HSE06 calculations with the unnamed code were performed for 13 crystals of 5 elements, and the resulting transverse speed of sound, Young's modulus, Poisson's ratio and mean nearest-neighbour distance are given in the table.

```
crystal	structure	transverse speed of sound (km/s)	Young's modulus (GPa)	Poisson's ratio	mean nearest-neighbour distance (Å)
ZnGa2CdCu2S6	P1	2.685	82.5	0.3089	2.3046
Ga2CuAgTe2Se2	C2	2.002	59.8	0.3085	2.5208
Ga4Cu2P2Se3S	C2	2.814	98.4	0.2793	2.3581
Ga2CuPSeS	C222_1	2.920	101.7	0.2787	2.3428
Ga4Cu2P2SeS3	C2	3.033	104.8	0.2784	2.3339
MgZnSi2Sb2As2	C2	2.711	81.7	0.2700	2.4803
BaSrZrPdO6	F-43m	3.948	255.2	0.2555	2.1639
BaCaAlRuO6	F-43m	4.348	274.4	0.2532	2.0848
ZnAlGaSiAs4	I-4	3.192	115.4	0.2425	2.4019
BaSrCa2Sb2O	Imm2	2.355	61.0	0.2287	2.7986
BaSr2CaSb2O	I4mm	2.271	58.9	0.2285	2.8213
Al2B4Sb2AsP3	Cm	4.423	194.6	0.2020	2.1218
Ba2SrCaLi4Bi4	C2/m	2.014	56.2	0.1961	3.0556
```

A broad inverse correlation between mean nearest-neighbour distance and Young's modulus is observed, with a larger mean nearest-neighbour distance mostly going together with a lower Young's modulus. An exception is provided by ZnAlGaSiAs4 and ZnGa2CdCu2S6: ZnAlGaSiAs4 has the larger mean nearest-neighbour distance (2.4019 Å against 2.3046 Å), yet its Young's modulus is higher (115.4 GPa against 82.5 GPa). The mean nearest-neighbour distances range from 2.0848 Å for BaCaAlRuO6 to 3.0556 Å for Ba2SrCaLi4Bi4.